### Calculated transverse speed of sound and longitudinal speed of sound of crystals of two elements

Collected here are the transverse speed of sound and longitudinal speed of sound of 13 crystals of two elements. None of the values is taken from experiment, since each was obtained in an LDA calculation with CP2K.

```
crystal,structure,transverse speed of sound (km/s),longitudinal speed of sound (km/s)
GeSn,zinc blende,2.52,4.25
Al3Cu,Cu3Au type,3.05,6.13
Ge4Sn,I-4m2,2.80,4.67
CaTl3,Cu3Au type,1.25,2.50
HgTe,zinc blende,1.35,2.86
FeSe2,Pnnm,3.80,6.21
Bi3Sb,Pm,1.48,2.70
AsI3,P-31m,1.11,2.06
Si3C,P3m1,4.73,8.41
Ge7C,Pmn2_1,3.21,5.37
GeSn,wurtzite,2.53,4.26
La3Pb,Cu3Au type,1.69,3.10
SnC,rock salt,3.58,5.94
```

The longitudinal speed of sound spans a range from 2.06 km/s for AsI3 up to 8.41 km/s for Si3C. Crystals with a higher longitudinal speed of sound tend to have a higher transverse speed of sound as well, although the trend is not strict. Not all crystals follow the trend, as Al3Cu and Ge7C show. The longitudinal speed of sound is higher for Al3Cu (6.13 km/s versus 5.37 km/s), but the transverse speed of sound of Al3Cu, 3.05 km/s, is lower than that of Ge7C, 3.21 km/s. For the 3 crystals that contain carbon, the mean longitudinal speed of sound is 6.57 km/s, and for all other crystals in the table it is 3.87 km/s.